Crystals of two elements and their Poisson's ratios

We ran MEAM calculations in LAMMPS 22 Jul 2025 for 8 crystals of two elements. The table shows the resulting Poisson's ratios. No calculation is needed for the mean atomic mass. The formula gives it.

| crystal | Poisson's ratio | mean atomic mass (u) |
|---|---|---|
| Cu4Pt (Immm) | 0.36 | 89.85 |
| CoPt (C2/m) | 0.36 | 127.01 |
| Cr5Ni (Cmmm) | 0.25 | 53.11 |
| Co3Pd (C2/m) | 0.29 | 70.80 |
| MgAl (WC type) | 0.30 | 25.64 |
| ZrAg (CsCl type) | 0.37 | 99.55 |
| CuPd3 (Cu3Au type) | 0.38 | 95.70 |
| Li3Mg5 (Im-3m) | 0.24 | 17.79 |

Li3Mg5 has the lowest Poisson's ratio of all entries. CuPd3 has the highest Poisson's ratio. Crystals with a higher Poisson's ratio tend to have a higher mean atomic mass as well. Not all crystals follow it. CuPd3 has a higher Poisson's ratio than CoPt, 0.38 versus 0.36. Its mean atomic mass, however, is lower: 95.70 u versus 127.01 u.